Surface energy and mean nearest-neighbour distance: results for films that contain molybdenum

This table covers 12 films that contain molybdenum. Listed are surface energy and mean nearest-neighbour distance, calculated at the PET-MAD-S 1.6 level with UPET 0.3.1.

| crystal | crystal structure | film | surface energy (J/m²) | mean nearest-neighbour distance (Å) |
|---|---|---|---|---|
| Mo2P2O(0001) | R-3m | 12.4 Å | 0.94 | 2.07 |
| LiMoO2(11-20) | R-3m | 5.5 Å | 1.43 | 1.97 |
| W2MoN3(010) | Cm | 7.2 Å | 2.05 | 2.11 |
| MoGe(10-10) | P6/mmm | 6.2 Å | 2.17 | 2.58 |
| Ru3Mo(0001) | P6_3/mmc | 4.3 Å | 2.47 | 2.50 |
| Ti2Mo3(100) | C2/m | 19.0 Å | 2.58 | 2.64 |
| Ir3Mo(111) | Cu3Au type | 11.1 Å | 2.61 | 2.65 |
| TaW2MoN4(11-20) | P3m1 | 4.3 Å | 2.61 | 2.02 |
| Pt2Mo(010) | Immm | 5.9 Å | 2.98 | 2.72 |
| WMo3(010) | Immm | 8.9 Å | 3.12 | 2.65 |
| W3Mo(010) | Immm | 9.0 Å | 3.41 | 2.67 |
| W3Mo4(001) | C2/m | 5.2 Å | 3.46 | 2.54 |

Crystals with a larger mean nearest-neighbour distance mostly have a higher surface energy as well. MoGe(10-10) and TaW2MoN4(11-20) run against this tendency. MoGe(10-10) has the larger mean nearest-neighbour distance, 2.58 Å against 2.02 Å, yet its surface energy is lower: 2.17 J/m² against 2.61 J/m². Of all entries, W3Mo4(001) shows the highest surface energy and Mo2P2O(0001) the lowest: 3.46 J/m² against 0.94 J/m².